# Electron affinity and band gap of films that contain tellurium

Below are the electron affinity and band gap of 10 films that contain tellurium. The values are results of HISS calculations carried out with the unnamed plane-wave code. The geometries were taken from earlier relaxations with PBEsol.

```
crystal            crystal structure                     film  electron affinity (eV)  band gap (eV)
Rh4As3PTe4(001)                    –   12 Å, P at the surface                   4.617          0.713
RhAsTe(001)                        –  12 Å, As at the surface                   4.562          0.755
Ge2Pb3Te5(11-20)                   –  11 Å, Ge at the surface                   4.487          0.440
Rh4BiAs3Te4(001)                   –  12 Å, Bi at the surface                   4.307          0.628
PbTe(11-20)                        –  11 Å, Pb at the surface                   4.304          0.235
ZrInAgTe3(010)                P2_1/m                    4.1 Å                   4.111          1.804
Ag6TeO6(11-20)                   R-3                   10.3 Å                   4.103          1.991
GeSn4Te5(11-20)                 R-3m                    8.8 Å                   3.892          0.815
Mg5Zn5Te6Se4(110)                  –  11 Å, Se at the surface                   3.362          2.966
TeO2(101)                   P4_12_12                   12.2 Å                   3.002          4.267
```

The band gap is largest for TeO2(101) (4.267 eV) and smallest for PbTe(11-20) (0.235 eV). There is a tendency for the electron affinity to be smaller in crystals whose band gap is larger. This does not hold for Rh4As3PTe4(001) and PbTe(11-20): Rh4As3PTe4(001) has the larger band gap of the two, 0.713 eV compared with 0.235 eV, while its electron affinity of 4.617 eV is larger than the 4.304 eV of PbTe(11-20).